Computed bulk modulus and maximum zone-centre phonon frequency without LO shift for a set of crystals of space group P31m

For 15 crystals of space group P31m, the bulk modulus and maximum zone-centre phonon frequency without LO shift were calculated with PET-OMat-S in UPET. The values are given below. The mean atomic mass requires no calculation beyond the formula.

| crystal | bulk modulus (GPa) | max. phonon at Γ, no LO shift (cm⁻¹) | mean atomic mass (u) |
|---|---|---|---|
| Cd2BiAsSe6 | 25 | 252 | 98.25 |
| AlGa2In3Sb6 | 40 | 274 | 103.45 |
| Hg3SeS2 | 45 | 248 | 124.14 |
| Mg3Zn3TeSe3S2 | 50 | 350 | 58.14 |
| AlGa2In3As6 | 51 | 316 | 80.03 |
| MgCd5SeS5 | 52 | 313 | 68.80 |
| AlGa2In3P6 | 67 | 400 | 58.06 |
| Si5Sn | 75 | 490 | 43.19 |
| Al6AsP2N3 | 106 | 639 | 28.40 |
| GaB5P6 | 135 | 784 | 25.80 |
| Ga6AsN5 | 136 | 614 | 46.94 |
| ZrRuSb | 136 | 235 | 104.68 |
| Al2In3BN6 | 160 | 898 | 41.11 |
| Si5PbC6 | 183 | 865 | 34.97 |
| TaSi5C6 | 198 | 809 | 32.79 |

A tendency is seen for the maximum zone-centre phonon frequency without LO shift to be higher in crystals whose bulk modulus is higher. An exception is ZrRuSb: its bulk modulus is higher than that of Mg3Zn3TeSe3S2 (136 GPa against 50 GPa), yet its maximum zone-centre phonon frequency without LO shift is lower (235 cm⁻¹ against 350 cm⁻¹). The highest bulk modulus in the table is found for TaSi5C6 (198 GPa), the lowest for Cd2BiAsSe6 (25 GPa).